**Elastic constant C12, elastic constant C11 and mean nearest-neighbour distance across crystals that contain molybdenum**

This page collects 16 crystals that contain molybdenum together with their elastic constant C12, elastic constant C11 and mean nearest-neighbour distance, which we calculated with SevenNet-0 using SevenNet 0.13.0.

```
crystal,structure,C12 (GPa),C11 (GPa),mean nearest-neighbour distance (Å)
HfNbCr2Mo4,P4/mmm,167.71,189.63,2.7302
Mo3Sn,P6_3/mmc,194.90,222.33,2.7463
NbAlMoC,P-6m2,137.98,238.59,2.3241
V2Mo,P6_3/mmc,201.40,242.00,2.5671
HfNbRu2Mo4,P4/mmm,188.72,278.19,2.7509
CuMo3,R-3m,278.12,289.26,2.6668
Co3Ru3WMo,P-6m2,238.81,308.03,2.6414
NbWMo2,Heusler,228.14,314.59,2.7773
TaW2Mo,F-43m,247.77,328.72,2.7799
Zr2HfMoO8,P-4m2,216.90,329.52,2.1103
HfW2MoN2,P4mm,245.42,335.79,2.1359
ZrMoN2,P4/nmm,245.50,367.64,2.1425
TiMoN,R3m,186.50,438.20,2.0530
ZrAlMo4N6,P-3m1,252.63,442.53,2.1603
WMo3N4,P-6m2,314.09,496.38,2.1738
WMoO6,P4/mmm,46.54,559.64,1.9251
```

TaW2Mo shows the largest mean nearest-neighbour distance in this set, 2.7799 Å, and WMoO6 the smallest, 1.9251 Å. On the whole, the elastic constant C11 runs against the mean nearest-neighbour distance: where the mean nearest-neighbour distance is larger, the elastic constant C11 tends to be lower.

TaW2Mo and NbAlMoC break the pattern: TaW2Mo has the larger mean nearest-neighbour distance of the two (2.7799 Å versus 2.3241 Å), and still its elastic constant C11 (328.72 GPa) is higher than that of NbAlMoC (238.59 GPa). Likewise, NbWMo2 has a larger mean nearest-neighbour distance than V2Mo, with 2.7773 Å against 2.5671 Å, and still its elastic constant C11 of 314.59 GPa is higher than the 242.00 GPa found for V2Mo.